## Computed minimum direct gaps for a set of crystals of space group Cm

Calculations with r2SCAN+D3(BJ) in the unnamed plane-wave code supply the minimum direct gaps of the 10 crystals of space group Cm gathered in the following table. The crystal structures had been relaxed with PBE before these calculations. As for the mean atomic mass, it follows from the formula and involves no calculation.

| crystal | mean atomic mass (u) | minimum direct gap (eV) |
|---|---|---|
| Sn4Se5S3 | 80.5 | 0.7 |
| Sc2AlInN4 | 36.0 | 2.0 |
| Ga3InP4 | 56.0 | 1.3 |
| Zn2Cd3S5 | 62.8 | 1.8 |
| Ga4SbAs2P | 72.7 | 0.1 |
| AlIn5N6 | 57.1 | 0.3 |
| Ga3InN4 | 47.5 | 1.2 |
| ZnCd2HgSe4 | 100.8 | 0.5 |
| Ga3InAs4 | 78.0 | 0.2 |
| Na4SiGeO6 | 24.1 | 4.1 |

Broadly, the minimum direct gap and the mean atomic mass move in opposite directions, with some exceptions. Against this tendency, ZnCd2HgSe4 has a larger minimum direct gap than Ga4SbAs2P (0.5 eV against 0.1 eV) but a higher mean atomic mass (100.8 u against 72.7 u).